**Data on crystals that contain lutetium: density and volume per atom**

Listed here are 12 crystals that contain lutetium with their density and volume per atom, all calculated with LDA using GPAW.

\begin{tabular}{lrrr}
\hline
crystal & structure & density (g/cm³) & volume per atom (Å³) \\
\hline
LuYAl2O6 & I-42m & 7.124 & 9.6 \\
LuAlO3 & R3c & 8.500 & 9.8 \\
LuRu2Si2 & I4/mmm & 9.246 & 15.6 \\
LuInCu2 & Heusler & 10.754 & 16.1 \\
LuZrRu2 & Heusler & 11.614 & 16.7 \\
LuRu & CsCl type & 13.331 & 17.2 \\
LuAl3 & Cu3Au type & 6.133 & 17.3 \\
LuPd2Pb & Heusler & 13.505 & 18.3 \\
LuScGaAu & F-43m & 10.495 & 19.2 \\
LuAu & CsCl type & 15.127 & 20.4 \\
LuMg3Sc2 & P-3m1 & 4.187 & 22.3 \\
LuNbSe4 & P-6m2 & 7.204 & 22.4 \\
\hline
\end{tabular}

At 15.127 g/cm³, the density of LuAu is the highest in the table. The density of LuMg3Sc2, at 4.187 g/cm³, is the lowest. Judged from this table, density and volume per atom are not related in any obvious manner. Density, in g/cm³, is 1.6605 times the ratio of the mean atomic mass in u to the volume per atom in Å³. The density of LuYAl2O6, 7.124 g/cm³, is close to that of LuNbSe4, 7.204 g/cm³. Their volumes per atom, however, are 9.6 Å³ and 22.4 Å³. For the 3 crystals that contain aluminium, the density averages 7.252 g/cm³. The remaining entries average 10.607 g/cm³.